# Crystals of space group R3m: elastic constant C13 and lattice parameter a

This table covers 7 crystals of space group R3m. Its columns give the elastic constant C13 and lattice parameter a, computed with revPBE+D3(BJ) using CP2K.

\begin{tabular}{lrr}
\hline
crystal & C13 (GPa) & a (Å) \\
\hline
GePbAs2 & 2.4 & 3.95 \\
SiPbAs2 & 2.6 & 3.85 \\
In2SbP & 30.8 & 4.38 \\
Cd3Hg2SeS4 & 43.0 & 4.19 \\
Al2AsP & 43.5 & 3.89 \\
As2Te2S & 43.6 & 3.90 \\
Zn2Cd3SeS4 & 45.7 & 4.00 \\
\hline
\end{tabular}

In the table, Zn2Cd3SeS4 has the highest elastic constant C13. That value is 45.7 GPa. At the other end sits GePbAs2, with 2.4 GPa. Sorting by elastic constant C13 does not sort the lattice parameter a. The two look unrelated in this set of crystals. Look at the 3 crystals that contain sulfur. On average their elastic constant C13 is 44.1 GPa. For the rest it is 19.8 GPa.